The following table gives the calculated surface energy, work function, density of states near the Fermi level and mean nearest-neighbour distance for each of 7 films that contain nitrogen. All values were obtained with rev-vdW-DF2 in CP2K.

| crystal | crystal structure | film | surface energy (J/m²) | work function (eV) | DOS within 0.2 eV of the Fermi level (states/eV per atom) | mean nearest-neighbour distance (Å) |
|---|---|---|---|---|---|---|
| ZrN(001) | rock salt | 4.6 Å | 1.76 | 2.85 | 0.506 | 2.2316 |
| Zr2HfN3(001) | I4/mmm | 13.7 Å | 1.93 | 2.33 | 0.377 | 2.2297 |
| HfN(11-20) | wurtzite | 3.5 Å | 1.11 | 3.57 | 0.482 | 2.1150 |
| MoN(11-20) | WC type | 8.5 Å | 2.35 | 4.40 | 0.612 | 2.1307 |
| Zr2N(001) | rutile | 6.6 Å | 2.41 | 3.26 | 0.965 | 2.1519 |
| InBSbN(11-20) | P3m1 | 5.4 Å | 0.47 | 4.69 | 0.275 | 1.8308 |
| Ba2N(11-20) | R-3m | 9.9 Å | 0.42 | 2.10 | 0.415 | 2.5876 |

- The work function ranges from 2.10 eV for Ba2N(11-20) to 4.69 eV for InBSbN(11-20).
- On the whole, crystals with a larger mean nearest-neighbour distance have a smaller work function.
- One exception is ZrN(001). Its mean nearest-neighbour distance of 2.2316 Å exceeds the 2.2297 Å of Zr2HfN3(001), while its work function, at 2.85 eV, is larger than that of Zr2HfN3(001), at 2.33 eV.
- For the 3 crystals that contain zirconium, the mean work function amounts to 2.81 eV, compared with 3.69 eV for the remainder of the table.
- The crystals MoN(11-20) and Zr2N(001) have nearly the same mean nearest-neighbour distance (2.1307 Å and 2.1519 Å) but clearly different work functions (4.40 eV and 3.26 eV).